Crystals of space group R-3m: net spin moments per atom

I calculated the net spin moments per atom of 11 crystals of space group R-3m with LDA in FLEUR MaX-R8.1, and the results are in the table below. I should mention that the geometries were relaxed with PBEsol before these calculations were done. The mean atomic mass needs no calculation of this kind, since it follows from the formula of each crystal.

| crystal | net moment per atom (μB) | mean atomic mass (u) |
|---|---|---|
| LiCrO2 | 0.75 | 22.73 |
| Fe7O8 | 0.27 | 34.59 |
| AlCo4 | 1.00 | 52.54 |
| NiCu | 0.00 | 61.12 |
| YCo3 | 0.50 | 66.43 |
| MnSe | 0.00 | 66.95 |
| Eu2Al3Ga | 2.30 | 75.76 |
| Al2Ru5 | 0.17 | 79.90 |
| Eu2Al3In | 2.31 | 83.28 |
| NiAg | 0.12 | 83.28 |
| NiAu | 0.18 | 127.83 |

The net spin moment per atom rises steadily along the series NiCu 0.00 μB, NiAg 0.12 μB, NiAu 0.18 μB, in which one element descends its group of the periodic table. The net spin moment per atom does not follow the mean atomic mass in any obvious pattern here. On average, the net spin moment per atom is 1.45 μB for the 4 crystals that contain aluminium and 0.26 μB for the remaining ones.